Calculated effective electron mass and effective hole mass of crystals that contain lithium

This entry covers 12 crystals that contain lithium. Their effective electron mass and effective hole mass were calculated with LDA, using VASP 6.6.1.

| crystal | electron mass (mₑ) | hole mass (mₑ) |
|---|---|---|
| K2LiBiCl6 (P4/mmm) | 0.2 | 0.183 |
| LiAsSe2 (Cm) | 0.1 | 0.270 |
| NaLi2As (Heusler) | 0.3 | 0.277 |
| LiAlSe2 (R-3m) | 0.4 | 0.477 |
| LiNbO2 (P6_3/mmc) | 1.6 | 0.610 |
| Li5Br2Cl3 (R-3m) | 0.5 | 0.816 |
| CaLiBi (half-Heusler) | 0.5 | 1.190 |
| NaLiTa2O6 (Cmmm) | 0.4 | 1.691 |
| SrLi2TaNbO7 (P4/mmm) | 0.4 | 1.709 |
| Li2NbSbO6 (R-3) | 0.8 | 1.964 |
| LiHf2BiO6 (R3) | 0.6 | 2.109 |
| Li4SiO4 (Cmcm) | 0.6 | 2.642 |

Sorting by effective hole mass roughly sorts by effective electron mass in the same direction. The match is not exact. Compare SrLi2TaNbO7 with LiNbO2. The effective hole mass of SrLi2TaNbO7 is larger, at 1.709 mₑ versus 0.610 mₑ. Its effective electron mass, at 0.4 mₑ versus 1.6 mₑ, is smaller all the same. NaLiTa2O6 and Li5Br2Cl3 form a further exception. NaLiTa2O6 has the larger effective hole mass, 1.691 mₑ against 0.816 mₑ, yet its effective electron mass is smaller, 0.4 mₑ against 0.5 mₑ. Averaged over the 3 crystals that contain niobium, the effective electron mass is 0.9 mₑ. Averaged over all others, it is 0.4 mₑ. LiNbO2 has the largest effective electron mass in the table, at 1.6 mₑ. LiAsSe2 has the smallest, at 0.1 mₑ.